**Table of point defects in crystals that contain tin with change in volume per atom and distance to the site's neighbours**

What follows is a table of 11 point defects in crystals that contain tin. The change in volume per atom and distance to the site's neighbours in it were calculated at the PBE level with VASP 6.6.1.

```
crystal     crystal structure                      defect  change in volume (%)  mean distance to neighbours (Å)
Sr2HfSnO6                I4/m  Ga-doped, cell of 40 atoms                  -0.9                           2.0367
PtSnSe                  P2_13   P-doped, cell of 24 atoms                  -1.8                           2.4499
Sn4SeS7                   R3m                    14.3% As                   0.8                           2.7439
Sn2SeS3                  Imm2   I-doped, cell of 24 atoms                   2.3                           3.0823
Si3GeSn4                 Pmm2                    16.7% As                   1.8                           2.6466
SiSn2Pb                  Pmm2                    12.5% In                  -0.4                           2.8587
V3Sn                    Pm-3n                      25% Pb                   1.0                           2.8230
SrGaSnH                  P3m1  Bi-doped, cell of 36 atoms                   1.3                           2.8189
Si11Sn                   P3m1   P-doped, cell of 48 atoms                  -0.4                           2.3764
Si3Ge5Sn2                 R3m  In-doped, cell of 30 atoms                   1.7                           2.6460
MgCdSn2Se4               Cmmm                      25% Cl                   5.1                           3.0842
```

Looking down the columns, crystals with a larger change in volume per atom usually also show a larger distance to the site's neighbours. In-doped Si3Ge5Sn2 and SiSn2Pb with 12.5% In go against the trend. The change in volume per atom is larger for In-doped Si3Ge5Sn2 (1.7 % versus -0.4 %), but the distance to the site's neighbours of In-doped Si3Ge5Sn2 (2.6460 Å) is smaller than that of SiSn2Pb with 12.5% In (2.8587 Å). A further case is Si3GeSn4 with 16.7% As against V3Sn with 25% Pb. With 1.8 % against 1.0 %, Si3GeSn4 with 16.7% As has the larger change in volume per atom, but its distance to the site's neighbours is smaller: 2.6466 Å against 2.8230 Å.